Values of volume per atom, minimum optical phonon frequency and elastic constant C12 in crystals that contain lead

For 7 crystals that contain lead, the table reports the volume per atom, minimum optical phonon frequency and elastic constant C12 as calculated with MACE-MPA-0 in MACE.

<table>
<tr><th>crystal</th><th>structure</th><th>volume per atom (Å³)</th><th>min. optical phonon at Γ (cm⁻¹)</th><th>C12 (GPa)</th></tr>
<tr><td>LiTbPb</td><td>half-Heusler</td><td>24.624</td><td>97.3</td><td>28</td></tr>
<tr><td>FePb2H6</td><td>Fm-3m</td><td>10.940</td><td>36.8</td><td>45</td></tr>
<tr><td>Cu4PbP10</td><td>R3m</td><td>18.683</td><td>34.8</td><td>61</td></tr>
<tr><td>MgZnPb2Sb4</td><td>I-4</td><td>34.859</td><td>34.4</td><td>35</td></tr>
<tr><td>Li4Au2SnPb</td><td>R3m</td><td>18.081</td><td>33.4</td><td>36</td></tr>
<tr><td>Zr3Sn2Pb5O15</td><td>R3m</td><td>14.960</td><td>-58.4</td><td>86</td></tr>
<tr><td>Pb2SbPO6</td><td>Fm-3m</td><td>13.110</td><td>-131.4</td><td>115</td></tr>
</table>

Crystals with a higher minimum optical phonon frequency tend to have a lower elastic constant C12, though not in every case. FePb2H6 runs against this trend. Its minimum optical phonon frequency is higher than that of MgZnPb2Sb4 (36.8 cm⁻¹ against 34.4 cm⁻¹), yet its elastic constant C12 is higher (45 GPa against 35 GPa). Likewise, Cu4PbP10 has a higher minimum optical phonon frequency than Li4Au2SnPb (34.8 cm⁻¹ against 33.4 cm⁻¹) and still a higher elastic constant C12 (61 GPa against 36 GPa). The table places LiTbPb at the top in minimum optical phonon frequency with 97.3 cm⁻¹ and Pb2SbPO6 at the bottom with -131.4 cm⁻¹. The table lists imaginary frequencies as negative numbers. Any such entry means that the structure is unstable in this form.